Crystals of space group Fm-3m that contain fluorine: maximum atomic spin moment and minimum optical phonon frequency

We calculated the maximum atomic spin moment and minimum optical phonon frequency for 7 crystals of space group Fm-3m that contain fluorine with PBE in VASP, and the results are listed below. One column is different from the rest: the mean atomic mass follows from the formula and is not a calculated result.

<table>
<tr><th>crystal</th><th>mean atomic mass (u)</th><th>max. spin moment of an atom (μB)</th><th>min. optical phonon at Γ (cm⁻¹)</th></tr>
<tr><td>K2NaFeF6</td><td>27.10</td><td>4.16</td><td>-46.3</td></tr>
<tr><td>TiNiF6</td><td>27.57</td><td>1.73</td><td>-43.2</td></tr>
<tr><td>ZrNiF6</td><td>32.99</td><td>1.74</td><td>-28.7</td></tr>
<tr><td>Rb2NaFeF6</td><td>36.38</td><td>4.15</td><td>66.9</td></tr>
<tr><td>HfNiF6</td><td>43.90</td><td>1.74</td><td>-25.0</td></tr>
<tr><td>Cs2NaFeF6</td><td>45.86</td><td>4.15</td><td>73.7</td></tr>
<tr><td>Cs2NaMoF6</td><td>49.87</td><td>2.53</td><td>68.6</td></tr>
</table>

The highest minimum optical phonon frequency belongs to Cs2NaFeF6 (73.7 cm⁻¹), and the lowest to K2NaFeF6 (-46.3 cm⁻¹). There is a tendency here: a higher minimum optical phonon frequency usually goes along with a higher mean atomic mass.

Rb2NaFeF6 and HfNiF6 go against this. With 66.9 cm⁻¹, Rb2NaFeF6 has the higher minimum optical phonon frequency (for HfNiF6 it is -25.0 cm⁻¹), but the mean atomic mass of Rb2NaFeF6, 36.38 u, is lower than that of HfNiF6, 43.90 u. In the series TiNiF6 -43.2 cm⁻¹, ZrNiF6 -28.7 cm⁻¹, HfNiF6 -25.0 cm⁻¹, one element moves down its group step by step, and the minimum optical phonon frequency increases with each step. The crystals that contain sodium, 4 in all, have a mean minimum optical phonon frequency of 40.7 cm⁻¹, while the other crystals have a mean of -32.3 cm⁻¹.

If you spot a negative number among the phonon frequencies below, read it as an imaginary frequency. Imaginary frequencies mean the structure is not stable in the form shown. A word of caution: whether all of these crystals can be made is not something these calculations can show. Some of them are only on paper.